### Crystals of space group R3m compared by estimated Vickers hardness and elastic constant C12

Listed below are 13 crystals of space group R3m together with their estimated Vickers hardness and elastic constant C12, as calculated in UPET at the PET-OMAD-S level.

| crystal | estimated Vickers hardness (GPa) | C12 (GPa) |
|---|---|---|
| Al5Sb4As | 4.46 | 32.7 |
| InBSb2 | 3.41 | 33.0 |
| Ga3InSb3P | 3.85 | 34.9 |
| In4SbAs2P | 3.56 | 35.3 |
| InBSbAs | 5.46 | 39.4 |
| SiGe9 | 6.17 | 40.2 |
| Al3Ga2As5 | 5.54 | 41.7 |
| GaAl3As4 | 5.49 | 42.7 |
| Al3In2As2P3 | 5.01 | 47.2 |
| Al4InP5 | 5.86 | 52.6 |
| Si9Ge | 7.47 | 53.5 |
| Ga5AsP2N2 | 7.33 | 63.4 |
| Ga2In2AsN3 | 5.96 | 92.7 |

The estimated Vickers hardness and the elastic constant C12 tend to rise together: a higher estimated Vickers hardness mostly goes with a higher elastic constant C12. Compare SiGe9 with Al3In2As2P3. The estimated Vickers hardness is 6.17 GPa for SiGe9 and 5.01 GPa for Al3In2As2P3, so SiGe9 has the higher estimated Vickers hardness, but its elastic constant C12 is lower: 40.2 GPa against 47.2 GPa. The estimated Vickers hardness hardly separates Al4InP5 (5.86 GPa) from Ga2In2AsN3 (5.96 GPa). The elastic constant C12, by contrast, does: 52.6 GPa against 92.7 GPa. The elastic constant C12 ranges from 32.7 GPa for Al5Sb4As up to 92.7 GPa for Ga2In2AsN3. The mean elastic constant C12 is 35.1 GPa among the 5 crystals that contain antimony and 54.2 GPa among those that do not.